# Elemental crystals: Fermi velocity, density and minimum optical phonon frequency

The table below lists the Fermi velocity, density and minimum optical phonon frequency of 18 elemental crystals. I calculated all values with r2SCAN in VASP 6.6.1.

| crystal | structure | mean Fermi velocity (×10⁵ m/s) | density (g/cm³) | min. optical phonon at Γ (cm⁻¹) |
|---|---|---|---|---|
| Ta | P6/mmm | 4.9 | 16.3 | -99 |
| Mn | hcp | 3.2 | 8.8 | -107 |
| Rh | P6_3/mmc | 4.3 | 12.4 | 91 |
| Cu | P6_3/mmc | 10.3 | 9.2 | 77 |
| Ag | R-3m | 13.8 | 10.3 | 56 |
| Tm | hcp | 0.9 | 8.5 | 63 |
| Pd | R-3m | 2.3 | 11.8 | 58 |
| Nb | P6/mmm | 4.9 | 8.4 | -163 |
| Tl | hcp | 11.3 | 11.2 | 29 |
| Ag | P6_3/mmc | 14.2 | 10.3 | 50 |
| Ir | R-3m | 5.5 | 22.3 | 100 |
| Ru | P6_3/mmc | 5.3 | 12.3 | 107 |
| Lu | hcp | 3.0 | 10.0 | 72 |
| Ni | hcp | 2.6 | 9.2 | 111 |
| Sn | I4_1/amd | 13.4 | 7.2 | 48 |
| Si | I4_1/amd | 13.1 | 3.1 | 132 |
| Os | hcp | 8.2 | 22.5 | 167 |
| Al | hcp | 15.3 | 2.8 | 163 |

Here the density and the Fermi velocity appear to go their own ways. The highest Fermi velocity in the table belongs to Al, at 15.3 ×10⁵ m/s, and the lowest to Tm, at 0.9 ×10⁵ m/s. Any minus sign in the phonon column should be read as an imaginary frequency, and I take it as a sign that the structure is unstable in this form.